For 7 crystals of space group R3m that contain bismuth, we calculated lattice parameter a and density with LDA in GPAW. The results are in the table. The column with mean atomic mass needs no calculation. The formula fixes it.

```
crystal,a (Å),density (g/cm³),mean atomic mass (u)
GaInBi2,4.5491,7.489,150.6
BiSbTe3,4.2927,7.532,142.7
In2BiSb,4.6126,6.709,140.1
BiAsTe2S,4.0347,7.162,114.2
BiSbS3,3.9070,6.022,85.4
CuSiBiS,3.9557,6.311,83.2
Al2BiP,4.1256,4.869,73.5
```

Where the density is higher, the mean atomic mass is usually higher too. The trend fails for BiSbTe3 and GaInBi2. BiSbTe3 has the higher density of the two, 7.532 g/cm³ against 7.489 g/cm³. Still, its mean atomic mass is lower, at 142.7 u against 150.6 u. BiSbTe3 has the highest density, at 7.532 g/cm³. Al2BiP has the lowest density, at 4.869 g/cm³.